Below are 8 crystals of space group P4/mmm that contain selenium. Their band gaps were calculated using GLLB-SC as implemented in GPAW 26.7.0. Before the calculations, the structures were relaxed using PBE. The mean atomic mass is not a calculated result but follows from the formula.

| crystal | mean atomic mass (u) | band gap (eV) |
|---|---|---|
| Ba2SeS | 96.4 | 4.24 |
| Mg2TeSe | 63.8 | 2.28 |
| Hf2SeSCl4 | 76.2 | 2.32 |
| BaCaSeO | 68.1 | 3.87 |
| Hf2H4SeS | 59.0 | 1.11 |
| SrSnSe2 | 91.1 | 0.42 |
| CaPbSe2 | 101.3 | 1.37 |
| Mg4Te2SeS | 57.9 | 2.45 |

Of these crystals, Ba2SeS has the largest band gap, at 4.24 eV, whilst SrSnSe2 has the smallest band gap, at 0.42 eV. Knowing the mean atomic mass of a crystal here says little about its band gap.